### Calculated electron mean free path at 300 K, density and phonon-limited resistivity at 300 K of crystals that contain rhodium

Below are electron mean free path at 300 K, density and phonon-limited resistivity at 300 K for 6 crystals that contain rhodium. These are calculated values, obtained with r2SCAN in the unnamed plane-wave code. The mean atomic mass needs no calculation. It is fixed by the formula.

| crystal | structure | electron mean free path at 300 K (nm) | density (g/cm³) | mean atomic mass (u) | resistivity from phonons at 300 K (μΩ cm) |
|---|---|---|---|---|---|
| Al3RhIr2 | P4/mmm | 75.08 | 11.8 | 94.7 | 5 |
| Al3Ni2Rh | P4/mmm | 17.90 | 6.8 | 50.2 | 8 |
| Al3RhRu2 | P4/mmm | 11.18 | 8.1 | 64.3 | 8 |
| AuRh | P4/mmm | 5.06 | 16.0 | 149.9 | 13 |
| RhSn2 | fluorite | 9.34 | 8.8 | 113.4 | 14 |
| AuRh | P4/nmm | 7.48 | 15.9 | 149.9 | 17 |

Where the electron mean free path at 300 K is longer, the phonon-limited resistivity at 300 K is mostly lower. The tendency does not hold for RhSn2 and AuRh (P4/mmm). Here RhSn2 has the longer electron mean free path at 300 K, 9.34 nm against 5.06 nm, but a higher phonon-limited resistivity at 300 K, 14 μΩ cm against 13 μΩ cm.